# Computed minimum direct gap and electron affinity of films that contain arsenic

The table lists the minimum direct gap and electron affinity of 13 films that contain arsenic, all calculated with HSE06 in VASP. The structures used here come from an earlier relaxation carried out with r2SCAN.

```
crystal              crystal structure    film  minimum direct gap (eV)  electron affinity (eV)
Ga2In3Sb2As3(11-20)                R3m   8.6 Å                    1.420                     3.7
Ga3In2As5(010)                      Cm   6.2 Å                    1.346                     4.4
ScAsO4(110)                   I4_1/amd   4.8 Å                    5.211                     3.8
Al4SbAsP2(11-20)                   R3m   6.1 Å                    0.735                     4.8
Al3GaIn2As3P3(010)                  Cm  18.2 Å                    2.123                     3.9
In2AsN(100)                     Pmn2_1   5.8 Å                    1.530                     4.3
AlGa2Sb2As(11-20)                 P3m1   6.4 Å                    0.988                     4.5
PtSbAs(001)                      P2_13  12.4 Å                    0.311                     4.8
Al5SbAs2P2(010)                   Imm2   8.1 Å                    1.751                     4.0
GaIn3Sb2As2(010)                    Cm  11.0 Å                    1.095                     4.0
In5Sb3As2(11-20)                   R3m   9.0 Å                    1.325                     3.7
Al3BiSbAs(11-20)                  P3m1   6.4 Å                    0.691                     4.6
Al2InSbAs2(100)                   Imm2   8.4 Å                    1.790                     3.8
```

On the whole, the electron affinity is smaller where the minimum direct gap is larger. Al5SbAs2P2(010) and In5Sb3As2(11-20) do not fit the pattern. With 1.751 eV, Al5SbAs2P2(010) has a larger minimum direct gap than In5Sb3As2(11-20) with 1.325 eV, yet the electron affinity of Al5SbAs2P2(010) (4.0 eV) is larger than that of In5Sb3As2(11-20) (3.7 eV). Dividing the table by whether the crystals contain indium gives a mean electron affinity of 4.0 eV for the 7 that do and 4.4 eV for those that do not.